Calculated effective electron mass and band gap of sheets that contain gallium

Using GPAW 26.7.0 with GLLB-SC, we obtained the effective electron mass and band gap of 6 sheets that contain gallium, listed below. Before the calculations, the structures were relaxed using r2SCAN+D3(BJ).

| crystal | form | electron mass (mₑ) | band gap (eV) |
|---|---|---|---|
| Ga2SeS | single layer | 0.51 | 3.650 |
| GaS | 4 layers | 0.50 | 2.981 |
| GaTe | single layer | 0.32 | 2.332 |
| Ga4Se3S | 2 layers | 0.25 | 2.773 |
| Ga2TeSe | 2 layers | 0.17 | 1.710 |
| GaSe | 4 layers | 0.15 | 2.119 |

In this set, the effective electron mass spans 0.15 mₑ (GaSe) to 0.51 mₑ (Ga2SeS). The effective electron mass and the band gap broadly rise together: where the effective electron mass is larger, the band gap is mostly larger.

Compare GaTe and Ga4Se3S: the effective electron mass is larger for GaTe (0.32 mₑ against 0.25 mₑ), while the band gap of GaTe is smaller (2.332 eV against 2.773 eV). The 3 crystals that contain sulfur have a mean effective electron mass of 0.42 mₑ, compared with 0.21 mₑ for the rest.